Crystals of space group C2/c that contain oxygen: maximum atomic spin moments

Using r2SCAN in VASP, the maximum atomic spin moments were calculated for 7 crystals of space group C2/c that contain oxygen, and the results are tabulated below. Each structure had first been relaxed with PBE+U. The mean atomic mass is fixed by the formula and does not depend on the calculations.

| crystal | mean atomic mass (u) | max. spin moment of an atom (μB) |
|---|---|---|
| CrOsO5 | 46 | 1.7 |
| Mn2S3O8 | 26 | 4.6 |
| NaNiGe2O6 | 32 | 1.2 |
| K2VSi2O7 | 25 | 1.0 |
| CrCu2AgO4 | 44 | 1.7 |
| Mn2SO4F2 | 27 | 4.6 |
| K3CrGe2O7 | 33 | 2.8 |

No clear link between the mean atomic mass and the maximum atomic spin moment appears in these data.